Table of maximum zone-centre phonon frequency without LO shift, minimum optical phonon frequency and band gap for 8 crystals of space group Amm2. The calculations were done in VASP with rev-vdW-DF2. The mean atomic mass is not a calculated result. It follows directly from the formula.

| crystal | mean atomic mass (u) | max. phonon at Γ, no LO shift (cm⁻¹) | min. optical phonon at Γ (cm⁻¹) | band gap (eV) |
|---|---|---|---|---|
| AlBAsN | 31.68 | 1307.31 | 194.75 | 1.4 |
| GaBAsN | 42.37 | 1341.19 | 153.24 | 1.5 |
| B2PN | 16.65 | 1234.60 | 121.90 | 0.3 |
| InBAsN | 53.64 | 1372.46 | 120.75 | 0.8 |
| ScBN2 | 20.95 | 1179.54 | 70.41 | 0.0 |
| Ge7Pb | 89.45 | 257.55 | 24.56 | 0.0 |
| In2BrCl | 86.25 | 113.28 | 20.95 | 1.1 |
| Hg2SeS | 128.05 | 197.07 | 17.27 | 0.0 |

- InBAsN comes out with the highest maximum zone-centre phonon frequency without LO shift, 1372.46 cm⁻¹. The lowest maximum zone-centre phonon frequency without LO shift belongs to In2BrCl, at 113.28 cm⁻¹.
- There is a general tendency for a higher minimum optical phonon frequency to come with a higher maximum zone-centre phonon frequency without LO shift.
- Compare AlBAsN with InBAsN: minimum optical phonon frequency is 194.75 cm⁻¹ and 120.75 cm⁻¹, maximum zone-centre phonon frequency without LO shift is 1307.31 cm⁻¹ and 1372.46 cm⁻¹. So AlBAsN has the higher minimum optical phonon frequency but the lower maximum zone-centre phonon frequency without LO shift.
- The maximum zone-centre phonon frequency without LO shift climbs steadily down the group: AlBAsN 1307.31 cm⁻¹, GaBAsN 1341.19 cm⁻¹, InBAsN 1372.46 cm⁻¹.
- Splitting the table: the 5 crystals that contain boron average 1287.02 cm⁻¹ in maximum zone-centre phonon frequency without LO shift, the rest 189.30 cm⁻¹.